**Crystals with the half-Heusler structure compared by elastic constant C44, Young's modulus, formation energy and lattice parameter a**

The table below lists the elastic constant C44, Young's modulus, formation energy and lattice parameter a of 15 crystals with the half-Heusler structure, all calculated with MACE-MPA-0 in MACE.

| crystal | C44 (GPa) | Young's modulus (GPa) | formation energy (eV/atom) | a (Å) |
|---|---|---|---|---|
| HfCoSi | 67.72 | 191.69 | −0.665 | 5.76 |
| HfNiGe | 82.74 | 191.47 | −0.717 | 5.86 |
| ZrNiGe | 78.35 | 187.37 | −0.744 | 5.90 |
| NbNiSi | 70.60 | 185.87 | −0.405 | 5.65 |
| TiNiGe | 75.49 | 171.41 | −0.628 | 5.67 |
| HfCoBi | 57.67 | 170.71 | −0.347 | 6.20 |
| TiCoBi | 52.04 | 156.73 | −0.318 | 6.02 |
| CePdSn | 25.51 | 83.64 | −0.815 | 6.77 |
| ScAlAu | 21.09 | 57.50 | −0.590 | 6.34 |
| TaPtSi | 11.63 | 53.53 | −0.385 | 5.96 |
| NiSnSb | 6.11 | 43.19 | −0.103 | 6.39 |
| LiAgTe | 17.71 | 35.43 | −0.581 | 6.63 |
| InCuPt | 14.25 | 27.78 | −0.129 | 6.02 |
| CoNiSi | 7.31 | 22.60 | −0.038 | 5.39 |
| ZnGaAu | 15.43 | 21.31 | −0.211 | 6.14 |

The Young's modulus and the elastic constant C44 mostly go up together in this table: a higher Young's modulus usually comes with a higher elastic constant C44. Not every crystal fits, though. NiSnSb has a higher Young's modulus than ZnGaAu (43.19 GPa against 21.31 GPa), yet a lower elastic constant C44 (6.11 GPa against 15.43 GPa). The 3 crystals that contain germanium have a mean elastic constant C44 of 78.86 GPa. The others average 30.59 GPa.